Computed degree of spin polarisation near the Fermi level, maximum atomic spin moment and density of states near the Fermi level for crystals of space group C2/m

Below: degree of spin polarisation near the Fermi level, maximum atomic spin moment and density of states near the Fermi level for 6 crystals of space group C2/m, as calculated with optB88-vdW in VASP 6.6.1. The calculations started from structures already relaxed with PBEsol. Unlike the other columns, the mean atomic mass followed directly from the formula.

| crystal | degree of spin polarisation (%) | max. spin moment of an atom (μB) | mean atomic mass (u) | DOS within 0.2 eV of the Fermi level (states/eV per atom) |
|---|---|---|---|---|
| Li2AlNiO4 | 100 | 0.75 | 20.4 | 0.25 |
| NiPd | 70 | 0.76 | 82.6 | 1.52 |
| HfMnSi2Pb2 | 29 | 3.48 | 117.3 | 0.64 |
| TaMnSi2Pb2 | 26 | 3.43 | 117.7 | 0.61 |
| TiMnSi2Pb2 | 25 | 3.51 | 95.6 | 0.71 |
| NbMnSi2Pb2 | 24 | 3.43 | 103.1 | 0.63 |

The maximum atomic spin moment ranged from 0.75 μB for Li2AlNiO4 up to 3.51 μB for TiMnSi2Pb2. A larger maximum atomic spin moment tended to go with a lower degree of spin polarisation near the Fermi level in this table. HfMnSi2Pb2 and NbMnSi2Pb2 were one exception. Although HfMnSi2Pb2 had the larger maximum atomic spin moment (3.48 μB, against 3.43 μB for NbMnSi2Pb2), its degree of spin polarisation near the Fermi level of 29 % was higher than the 24 % of NbMnSi2Pb2.